**Crystals that contain tantalum: volume per atom and formation energy**

The table below lists volume per atom and formation energy for 11 crystals that contain tantalum. All values are calculated, using SevenNet-l3i5+D3(BJ) in SevenNet.

| crystal | volume per atom (Å³) | formation energy (eV/atom) |
|---|---|---|
| ScTaO4 (C2/c) | 11.1 | -3.1896 |
| KLiTa2O6 (R3) | 12.4 | -2.6863 |
| YTaO4 (C2/c) | 12.4 | -3.3060 |
| LaYTa2O8 (C2) | 13.1 | -3.2919 |
| Y6TaNbO14 (C2/m) | 13.3 | -3.4038 |
| Rb2KTa3B2O12 (Amm2) | 13.5 | -2.6711 |
| CsLiTaNbO6 (R3m) | 13.7 | -2.4206 |
| Sr3TaIn3Si2O14 (P321) | 14.6 | -2.5928 |
| Ba2NaTa3O10 (P4/mmm) | 15.4 | -2.8662 |
| YTaCl8 (P2) | 28.2 | -1.7681 |
| YTaBr3Cl5 (P1) | 30.4 | -1.6695 |

Crystals with a larger volume per atom mostly have a higher formation energy as well. It's a tendency, not a rule. The trend breaks for Y6TaNbO14 and ScTaO4. Their volumes per atom are 13.3 Å³ and 11.1 Å³, their formation energies -3.4038 eV/atom and -3.1896 eV/atom. So Y6TaNbO14 has the larger volume per atom but a lower formation energy.